# Computed volume per atom, formation energy and density of states near the Fermi level across crystals that contain zirconium

For 10 crystals that contain zirconium, volume per atom, formation energy and density of states near the Fermi level were calculated with VASP 6.6.1 at the r2SCAN-L level, and the results are collected below. Unlike the other columns, the mean atomic mass comes from the formula and not from the calculations.

```
crystal,structure,volume per atom (Å³),mean atomic mass (u),formation energy (eV/atom),DOS within 0.2 eV of the Fermi level (states/eV per atom)
ZrV3C4,Pm-3m,10.086,36.5,-0.501,0.6
ZrHf3N4,Pmmm,11.696,85.3,-1.873,0.3
ZrNbC2,R-3m,12.099,52.0,-0.867,0.3
Zr3TaC4,Pm-3m,12.508,62.8,-0.950,0.2
Zr3C2N,I4/mmm,12.747,52.0,-1.349,0.2
ZrTa2SiC4,P3m1,13.730,66.2,-0.110,0.6
Y3ZrN4,Cmmm,13.789,51.7,-1.933,0.1
ZrHf2N2,R3m,14.075,95.2,-1.580,0.3
Zr2TiSi2,P4/mbm,17.640,57.3,-0.818,1.0
Zr3Sn,Pm-3n,22.414,98.1,-0.353,1.4
```

The highest formation energy in the table belongs to ZrTa2SiC4, at -0.110 eV/atom, and the lowest to Y3ZrN4, at -1.933 eV/atom. Where the density of states near the Fermi level is higher, the formation energy is usually higher too.

For ZrHf3N4 and Zr3TaC4, things go the other way: ZrHf3N4 leads in density of states near the Fermi level with 0.3 states/eV per atom against 0.2 states/eV per atom, but its formation energy is lower, at -1.873 eV/atom compared with -0.950 eV/atom. Of the crystals listed, 4 contain nitrogen. Their mean formation energy is -1.684 eV/atom, while the remaining ones average -0.600 eV/atom.